### Elastic constant C44 and maximum zone-centre phonon frequency without LO shift for a set of crystals that contain sulfur

For 13 crystals that contain sulfur I calculated the elastic constant C44 and maximum zone-centre phonon frequency without LO shift with Stillinger-Weber, running the calculations in LAMMPS. The table lists the results.

<table>
<tr><th>crystal</th><th>structure</th><th>C44 (GPa)</th><th>max. phonon at Γ, no LO shift (cm⁻¹)</th></tr>
<tr><td>Zn4Cd3Se3S4</td><td>R3m</td><td>33.5</td><td>444.5</td></tr>
<tr><td>Cd3Hg2SeS4</td><td>I-4m2</td><td>35.8</td><td>378.2</td></tr>
<tr><td>HgS</td><td>P6_3mc</td><td>21.9</td><td>349.1</td></tr>
<tr><td>Cd4Hg2Se3S3</td><td>P3m1</td><td>27.3</td><td>368.1</td></tr>
<tr><td>Hg2SeS</td><td>P3m1</td><td>19.1</td><td>338.7</td></tr>
<tr><td>Zn7Se2S5</td><td>I-4m2</td><td>31.6</td><td>463.7</td></tr>
<tr><td>Zn3Cd5SeS7</td><td>P3m1</td><td>33.8</td><td>443.0</td></tr>
<tr><td>Cd5Hg2TeS6</td><td>R3m</td><td>28.7</td><td>371.7</td></tr>
<tr><td>Cd3Hg5S8</td><td>P3m1</td><td>26.8</td><td>374.8</td></tr>
<tr><td>Zn6Te5S</td><td>P-4m2</td><td>27.1</td><td>403.1</td></tr>
<tr><td>Zn7Se5S2</td><td>R3m</td><td>28.2</td><td>454.7</td></tr>
<tr><td>Cd7HgTe2S6</td><td>P3m1</td><td>29.0</td><td>368.3</td></tr>
<tr><td>Cd3Hg4Se3S4</td><td>R3m</td><td>24.6</td><td>362.9</td></tr>
</table>

Of all the crystals here, Cd3Hg2SeS4 has the highest elastic constant C44 (35.8 GPa) and Hg2SeS the lowest elastic constant C44 (19.1 GPa). Most crystals with a higher elastic constant C44 also come out with a higher maximum zone-centre phonon frequency without LO shift. This does not hold for Cd3Hg2SeS4 and Zn7Se5S2: Cd3Hg2SeS4 has the higher elastic constant C44 of the two, 35.8 GPa against 28.2 GPa, and still the lower maximum zone-centre phonon frequency without LO shift, 378.2 cm⁻¹ against 454.7 cm⁻¹. The elastic constant C44 hardly differs between Cd5Hg2TeS6 and Zn7Se5S2, at 28.7 GPa and 28.2 GPa, yet the maximum zone-centre phonon frequency without LO shift is 371.7 cm⁻¹ for Cd5Hg2TeS6 and 454.7 cm⁻¹ for Zn7Se5S2.